Computed Young's modulus, band gap and elastic constant C12 of crystals that contain chlorine

For 7 crystals that contain chlorine, the Young's modulus, band gap and elastic constant C12 listed in the table are results of calculations carried out with CP2K at the PBE level.

\begin{tabular}{lrrrr}
\hline
crystal & structure & Young's modulus (GPa) & band gap (eV) & C12 (GPa) \\
\hline
Co2NCl & P-4m2 & 76.5 & 0.000 & 25.1 \\
K2ReCl6 & Fm-3m & 17.0 & 1.129 & 8.9 \\
Rb4Br3Cl & Pm-3m & 17.2 & 4.264 & 4.3 \\
K2WCl6 & Fm-3m & 16.6 & 0.000 & 10.3 \\
K2AlAgCl6 & Fm-3m & 25.6 & 2.208 & 20.1 \\
K2InAgCl6 & Fm-3m & 20.6 & 0.917 & 18.0 \\
Cs2WCl6 & Fm-3m & 11.1 & 0.000 & 6.3 \\
\hline
\end{tabular}

Of the crystals in the table, Co2NCl has the highest Young's modulus, at 76.5 GPa, while Cs2WCl6 has the lowest, at 11.1 GPa. On the whole, the elastic constant C12 and the Young's modulus rise together: where the elastic constant C12 is higher, the Young's modulus is usually higher too. One departure from the trend concerns K2WCl6 and Rb4Br3Cl. Although the elastic constant C12 of K2WCl6 is higher, at 10.3 GPa compared with 4.3 GPa, its Young's modulus is lower, 16.6 GPa against 17.2 GPa.

As is usual for PBE, the calculated band gaps are likely to be smaller than measured values.